Crystals of two elements: elastic constant C13, bulk modulus and transverse speed of sound

For 9 crystals of two elements, the elastic constant C13, bulk modulus and transverse speed of sound were calculated at the MACE-MPA-0 level in MACE. The results are tabulated below.

| crystal | structure | C13 (GPa) | bulk modulus (GPa) | transverse speed of sound (km/s) |
|---|---|---|---|---|
| TaMo2 | I4/mmm | 214.08 | 314.62 | 3.00 |
| Ge5Sn7 | P3m1 | 29.62 | 44.31 | 1.65 |
| ZrO2 | I4_1/amd | 114.73 | 152.94 | 2.53 |
| Zn2Al7 | P-31m | 64.69 | 75.85 | 2.37 |
| LaIn6 | P4/nbm | 35.48 | 46.35 | 1.32 |
| Ni2Pd | CdI2 type | 116.50 | 188.54 | 2.84 |
| Ti5Ru3 | P4/mmm | 112.26 | 189.17 | 3.33 |
| In4Au | I4_1/a | 32.77 | 40.49 | 0.99 |
| Zr7Co6 | R-3m | 102.98 | 136.03 | 2.31 |

As a rule, where the bulk modulus was higher, the elastic constant C13 was higher too. Against the tendency, Ge5Sn7 shows a higher bulk modulus than In4Au (44.31 GPa vs. 40.49 GPa), while its elastic constant C13 is lower (29.62 GPa vs. 32.77 GPa). The elastic constant C13 was highest for TaMo2 (214.08 GPa) and lowest for Ge5Sn7 (29.62 GPa).